Runs in GPAW 26.7.0 with GLLB-SC gave the effective hole mass and minimum direct gap of the 9 crystals that contain sulfur listed in the table. Geometry: relaxed with PBEsol prior to the calculations recorded here.

```
crystal	hole mass (mₑ)	minimum direct gap (eV)
RbLiS (P4/nmm)	1.289	6.147
Mg3Se2S (Cmc2_1)	0.699	5.347
CuCSN (P6_3mc)	0.734	4.120
TiSnS4 (I-4)	0.882	2.313
Zn3CdSe3S (R3m)	0.307	2.234
Cd2SeS (P-4m2)	0.306	1.815
Zn3Cd3Te5S (Cm)	0.255	1.348
Zn2Cd2Te2SeS (Amm2)	0.238	1.227
Cd6Te3Se2S (P3m1)	0.212	0.801
```

Of the crystals in the table, RbLiS had the largest effective hole mass (1.289 mₑ) and Cd6Te3Se2S the smallest effective hole mass (0.212 mₑ). A larger minimum direct gap tended to go with a larger effective hole mass in this table. Against this tendency, the effective hole mass of Mg3Se2S (0.699 mₑ) was smaller than that of TiSnS4 (0.882 mₑ), even though Mg3Se2S had the larger minimum direct gap (5.347 eV against 2.313 eV). The 5 crystals that contain cadmium had a mean effective hole mass of 0.264 mₑ. The others had a mean of 0.901 mₑ.